**Maximum shift of a host atom and outward shift of the neighbours of point defects in crystals that contain indium**

The following table gives the maximum shift of a host atom and outward shift of the neighbours of 14 point defects in crystals that contain indium. The values are results of GFN1-xTB calculations carried out in tblite.

| crystal | crystal structure | defect | max. shift of a host atom (Å) | mean outward shift of neighbours (Å) |
|---|---|---|---|---|
| In8As5P3 | Pm | As vacancy (site 2 of 5), cell of 31 atoms | 0.669 | -0.51 |
| In4AsP3 | Amm2 | As vacancy, cell of 31 atoms | 0.625 | -0.47 |
| AlGa2InAs4 | P-4m2 | In vacancy, cell of 63 atoms | 0.424 | -0.41 |
| In2AsP | R3m | P-on-In antisite (next to 3 As and 1 P), cell of 28 atoms | 0.361 | -0.14 |
| Ga2InAsP2 | Imm2 | Ga vacancy, cell of 29 atoms | 0.320 | -0.12 |
| AlGa2In2P5 | R3m | P-on-Ga antisite (site 1 of 2), cell of 30 atoms | 0.278 | -0.07 |
| Al2Ga3InP6 | Pm | In-on-Al antisite (site 1 of 2), cell of 24 atoms | 0.256 | 0.21 |
| Al3In2P5 | Imm2 | In-on-Al antisite (site 1 of 2), cell of 30 atoms | 0.229 | 0.22 |
| GaInP2 | P3m1 | In vacancy, cell of 35 atoms | 0.212 | -0.17 |
| Al2InP3 | P3m1 | P-on-In antisite, −2.4% biaxial strain in the (0001) plane, cell of 24 atoms | 0.177 | -0.10 |
| GaIn2P3 | P3m1 | In-on-Ga antisite (site 2 of 2), cell of 36 atoms | 0.174 | 0.16 |
| In5AsP4 | Cm | In vacancy (site 4 of 5), cell of 29 atoms | 0.116 | -0.07 |
| Ga3InAsP3 | Cm | Ga vacancy (site 3 of 3), cell of 31 atoms | 0.105 | -0.05 |
| Al6InAs2P5 | Imm2 | P-on-As antisite (next to 2 Al and 2 In), cell of 28 atoms | 0.069 | -0.05 |

- The largest maximum shift of a host atom belongs to the As vacancy in In8As5P3 (0.669 Å) and the smallest to the P-on-As antisite in Al6InAs2P5 (0.069 Å).
- The outward shift of the neighbours and the maximum shift of a host atom broadly run against each other: crystals whose outward shift of the neighbours is larger mostly have a smaller maximum shift of a host atom.
- An exception is the In-on-Al antisite in Al2Ga3InP6: its outward shift of the neighbours is larger than that of the In vacancy in In5AsP4 (0.21 Å against -0.07 Å), yet its maximum shift of a host atom is larger (0.256 Å against 0.116 Å).